## Elastic constant C33, lattice parameter a, formation energy and density in crystals of space group P3m1

I calculated the elastic constant C33, lattice parameter a, formation energy and density of 13 crystals of space group P3m1 with LDA, using GPAW 26.7.0, and the table lists the results.

| crystal | C33 (GPa) | a (Å) | formation energy (eV/atom) | density (g/cm³) |
|---|---|---|---|---|
| Al2PN | 262 | 3.4334 | −0.8065 | 2.80 |
| HfSeS | 46 | 3.6142 | −1.5194 | 7.27 |
| ScAlSe3 | 55 | 3.7962 | −1.2681 | 4.42 |
| ZnHgSe2 | 117 | 4.0855 | −0.4063 | 7.16 |
| AlGa2As3 | 150 | 3.9717 | −0.3656 | 4.85 |
| B2PN | 692 | 2.8547 | −0.4195 | 3.25 |
| GaB2SbAs2 | 244 | 3.6606 | 0.1653 | 5.71 |
| AlGaInAs3 | 138 | 4.0702 | −0.3109 | 5.05 |
| Al6SbAs5 | 141 | 4.0391 | −0.3963 | 3.91 |
| HfPI | 50 | 3.7590 | −0.9565 | 7.38 |
| AlIn2SbAs2 | 113 | 4.2577 | −0.1796 | 5.32 |
| Zn3Te2Se | 111 | 4.1359 | −0.4649 | 5.88 |
| AlGa2Sb3 | 113 | 4.2912 | −0.1425 | 5.28 |

The highest elastic constant C33 in the table belongs to B2PN (692 GPa), the lowest to HfSeS (46 GPa). A higher elastic constant C33 mostly goes with a lower density in this table. The density of GaB2SbAs2 is higher than that of ScAlSe3 (5.71 g/cm³ against 4.42 g/cm³), even though GaB2SbAs2 has the higher elastic constant C33 (244 GPa against 55 GPa). Averaged over the 3 crystals that contain phosphorus, the elastic constant C33 comes to 335 GPa, against 123 GPa for the rest. Because LDA usually underestimates volumes slightly, the densities it gives are slightly too high.